Table of density of states near the Fermi level and distance to the site's neighbours for point defects in crystals that contain zirconium

Listed below are 8 point defects in crystals that contain zirconium with their density of states near the Fermi level and distance to the site's neighbours, as obtained from PBE calculations in Quantum ESPRESSO 7.5.

| crystal | crystal structure | defect | DOS within 0.4 eV of the Fermi level (states/eV per atom) | mean distance to neighbours (Å) |
|---|---|---|---|---|
| ZrAs2 | Pnma | 6.25% Ge | 0.2 | 2.87 |
| Zr2Ni | I4/mcm | 25% Pt | 1.2 | 2.80 |
| ZrHf4CN4 | R3m | 25% As | 0.3 | 2.73 |
| ZrV2 | cubic Laves | 6.25% Ta | 1.8 | 2.70 |
| Zr2Hf3C5 | R-3m | 20% P | 0.2 | 2.64 |
| ZrTaSi2 | R-3m | Mo-doped, cell of 28 atoms | 0.5 | 2.49 |
| ZrHfTaN3 | P3m1 | 16.7% O | 0.4 | 2.34 |
| Zr2AlN | P6_3/mmc | 12.5% O | 0.4 | 2.30 |

The distance to the site's neighbours ranges from 2.30 Å for Zr2AlN with 12.5% O to 2.87 Å for ZrAs2 with 6.25% Ge. From these values, no systematic dependence of the distance to the site's neighbours on the density of states near the Fermi level can be identified. The 3 crystals that contain nitrogen have a mean distance to the site's neighbours of 2.46 Å, the remaining ones a mean of 2.70 Å.